Volume per atom and band gap computed for crystals of space group Im-3m that contain oxygen

Below are calculated values of the volume per atom and band gap for 7 crystals of space group Im-3m that contain oxygen, obtained with PBE in Quantum ESPRESSO. Unlike the other columns, the mean atomic mass comes straight from the chemical formula and was not calculated. Calculated band gaps at the PBE level tend to be smaller than measured ones. Calculations with PBE usually give slightly larger volumes than measured and therefore slightly lower densities.

| crystal | volume per atom (Å³) | band gap (eV) | mean atomic mass (u) |
|---|---|---|---|
| Sr4Zr3TiO12 | 13.95 | 2.72 | 43.20 |
| Ba3CaTi4O12 | 12.73 | 1.78 | 41.78 |
| LaY3Al4O12 | 10.49 | 3.00 | 35.28 |
| Sr4ZrTi3O12 | 12.78 | 2.08 | 38.86 |
| Re3MoO12 | 13.58 | 0.00 | 52.91 |
| BaCa3Ti4O12 | 12.05 | 1.85 | 32.05 |
| La3YAl4O12 | 10.91 | 3.31 | 40.28 |

The volume per atom is largest for Sr4Zr3TiO12 (13.95 Å³) and smallest for LaY3Al4O12 (10.49 Å³). On the whole, crystals with a larger volume per atom also tend to have a higher mean atomic mass, although the trend is not without exceptions. A counterexample is Sr4Zr3TiO12, whose volume per atom (13.95 Å³) is larger than that of Re3MoO12 (13.58 Å³) but whose mean atomic mass (43.20 u) is lower than the value for Re3MoO12 (52.91 u). The 4 crystals that contain titanium have a mean volume per atom of 12.88 Å³, compared with 11.66 Å³ for the others.